**A table of films that contain phosphorus with their minimum direct gap, ionisation energy, mean nearest-neighbour distance and electron affinity**

The following table gives the calculated minimum direct gap, ionisation energy, mean nearest-neighbour distance and electron affinity for each of 9 films that contain phosphorus. All values were obtained with PBE in VASP.

```
crystal            crystal structure                    film  minimum direct gap (eV)  ionisation energy (eV)  mean nearest-neighbour distance (Å)  electron affinity (eV)
Al3AsP2(100)                  Pmn2_1                   3.9 Å                     2.31                    5.91                               2.3263                    3.74
Al3As2P(100)                   I-4m2                   4.0 Å                     2.12                    5.67                               2.3654                    3.69
Al4GaAs4P(11-20)                 R3m                   4.0 Å                     2.04                    5.61                               2.3872                    3.70
Al4InAs2P3(11-20)                R3m                   6.0 Å                     0.53                    5.45                               2.3955                    4.93
Al6As5P(010)                      Cm                   6.0 Å                     0.44                    5.44                               2.4325                    5.04
Ga4InP5(100)                    Imm2                   5.9 Å                     0.81                    5.38                               2.3816                    4.78
Al2PN(11-20)                     R3m                   6.9 Å                     1.38                    5.29                               1.9791                    3.92
Al2GaAs2P(100)                 I-4m2                   6.0 Å                     0.66                    5.28                               2.4202                    4.97
Ga5As3P2(110)                      –  10 Å, P at the surface                     0.93                    5.10                               2.4313                    4.23
```

A general tendency may be observed here: the larger the electron affinity, the smaller, as a rule, the minimum direct gap. One exception is Al3AsP2(100). Its electron affinity of 3.74 eV exceeds the 3.69 eV of Al3As2P(100), while its minimum direct gap, at 2.31 eV, is larger than that of Al3As2P(100), at 2.12 eV. The minimum direct gap is largest for Al3AsP2(100), which reaches 2.31 eV, and smallest for Al6As5P(010), which has 0.44 eV.